Calculated change in volume per atom, maximum gap near the Fermi level and distance to the site's neighbours of point defects in crystals that contain oxygen

For 11 point defects in crystals that contain oxygen, the change in volume per atom, maximum gap near the Fermi level and distance to the site's neighbours were calculated with PBE using VASP, and the results are collected below.

| crystal | crystal structure | defect | change in volume (%) | max. gap near the Fermi level (eV) | mean distance to neighbours (Å) |
|---|---|---|---|---|---|
| HfO2 | Pca2_1 | 12.5% Zr | 0.40 | 4.18 | 2.17 |
| ZrHf3O8 | Pmm2 | Cl-doped, cell of 24 atoms | 7.21 | 3.69 | 2.68 |
| ZrO2 | P2_1/c | 25% Nb | -1.84 | 2.90 | 2.13 |
| LiTaO3 | R3c | Mo-doped, cell of 40 atoms | -0.40 | 2.45 | 1.98 |
| BaTiO3 | Amm2 | Zr-doped, +0.5% biaxial strain in the (001) plane, cell of 30 atoms | 0.65 | 2.37 | 2.07 |
| SrTiO3 | cubic perovskite | 14.3% La | 0.17 | 2.02 | 2.74 |
| KNbO3 | R3m | 14.3% Sr | -2.31 | 1.73 | 2.80 |
| MgZn2O3 | Cmc2_1 | La-doped, cell of 24 atoms | 6.77 | 1.21 | 2.27 |
| GaInO3 | R32 | Sn-doped, cell of 40 atoms | 0.94 | 1.18 | 2.13 |
| MgZnO2 | P3m1 | Sn-doped, cell of 36 atoms | 2.39 | 1.18 | 2.30 |
| LaCrO3 | R-3c | Ni-doped, cell of 30 atoms | 0.04 | 0.92 | 2.05 |

Within these crystals, the distance to the site's neighbours gives little guide to the change in volume per atom. Mo-doped LiTaO3 sits at the bottom of the distance to the site's neighbours range with 1.98 Å, and KNbO3 with 14.3% Sr at the top with 2.80 Å.